### Calculated elastic constant C11, band gap and mean nearest-neighbour distance of crystals that contain barium

The elastic constant C11, band gap and mean nearest-neighbour distance of 9 crystals that contain barium are given below. These values come from calculations with PBE+D3 in CP2K 2026.2.

<table>
<tr><th>crystal</th><th>structure</th><th>C11 (GPa)</th><th>band gap (eV)</th><th>mean nearest-neighbour distance (Å)</th></tr>
<tr><td>BaCa3O</td><td>Pm-3m</td><td>23</td><td>0.0</td><td>2.874</td></tr>
<tr><td>BaSb2</td><td>P6/mmm</td><td>65</td><td>0.0</td><td>3.260</td></tr>
<tr><td>BaHg</td><td>CsCl type</td><td>40</td><td>0.0</td><td>3.590</td></tr>
<tr><td>BaLi2</td><td>P6/mmm</td><td>18</td><td>0.0</td><td>3.360</td></tr>
<tr><td>Ba2Ag2BiP</td><td>P-6m2</td><td>82</td><td>0.0</td><td>3.008</td></tr>
<tr><td>BaLi4Se2I2</td><td>P4/mmm</td><td>44</td><td>1.4</td><td>2.747</td></tr>
<tr><td>Ba2S3</td><td>I4_1md</td><td>66</td><td>1.4</td><td>2.717</td></tr>
<tr><td>BaO</td><td>rock salt</td><td>127</td><td>2.0</td><td>2.782</td></tr>
<tr><td>Ba2O3</td><td>I4_1md</td><td>92</td><td>2.9</td><td>2.209</td></tr>
</table>

Next we compare the elastic constant C11 with the band gap. Crystals with a higher elastic constant C11 mostly have a larger band gap as well. Ba2Ag2BiP and BaLi4Se2I2 run against this tendency. Although Ba2Ag2BiP has the higher elastic constant C11 (82 GPa, compared with 44 GPa for BaLi4Se2I2), its band gap of 0.0 eV is smaller than the 1.4 eV of BaLi4Se2I2. The highest elastic constant C11 in the table belongs to BaO, at 127 GPa. The lowest belongs to BaLi2, at 18 GPa. Compare BaSb2 and Ba2S3. Their elastic constants C11 are nearly equal, 65 GPa and 66 GPa. Their band gaps differ clearly, 0.0 eV against 1.4 eV.